Calculations with PBE in CP2K 2026.2 gave the effective electron mass and band gap of 7 crystals of space group I4/m. The table shows the results.

| crystal | electron mass (mₑ) | band gap (eV) |
|---|---|---|
| Zr4HfO10 | 0.85 | 3.4 |
| Li6Br3N | 0.34 | 2.2 |
| La2SiPbO6 | 0.87 | 1.8 |
| La2GePbO6 | 0.96 | 1.6 |
| La2SnPbO6 | 1.06 | 1.3 |
| Ca2SnPbO6 | 0.19 | 0.6 |
| La2SnPbS6 | 0.86 | 0.4 |

The effective electron mass ranges from 0.19 mₑ for Ca2SnPbO6 to 1.06 mₑ for La2SnPbO6. The band gap and the effective electron mass appear unrelated in this table. Among these crystals, 4 contain lanthanum. Their mean effective electron mass is 0.94 mₑ. For the rest it is 0.46 mₑ.